**Results for crystals of space group P4/mmm that contain oxygen: density and mean nearest-neighbour distance**

The following 10 crystals of space group P4/mmm that contain oxygen were calculated with RPBE in SIESTA 5.4.2, and the table gives their density and mean nearest-neighbour distance. Mean atomic masses in the table are derived from the formulae, not from the calculations.

```
crystal    density (g/cm³)  mean atomic mass (u)  mean nearest-neighbour distance (Å)
Re2MoO9                6.2                    51                                 1.89
Li5CuSO2               2.2                    18                                 2.03
Mg3ZnO4                4.1                    25                                 2.15
K2TaNbO6               5.6                    45                                 2.19
TiPbSO2                6.5                    64                                 2.27
BaSrHf2O6              7.6                    68                                 2.28
TiPbSeO2               6.9                    73                                 2.32
HfPbSO2                8.2                    90                                 2.36
SnPbSO2                6.9                    78                                 2.39
BaHfSO2                6.7                    76                                 2.40
```

- BaHfSO2 has the largest mean nearest-neighbour distance in this set (2.40 Å). The smallest value is that of Re2MoO9 (1.89 Å).
- Crystals with a larger mean nearest-neighbour distance tend to have a higher mean atomic mass as well, though not in every case.
- A counterexample is Mg3ZnO4 against Re2MoO9: its mean nearest-neighbour distance is larger (2.15 Å against 1.89 Å), but its mean atomic mass of 25 u is lower than the 51 u of Re2MoO9.

RPBE usually gives volumes slightly larger than measured, and hence densities slightly too low.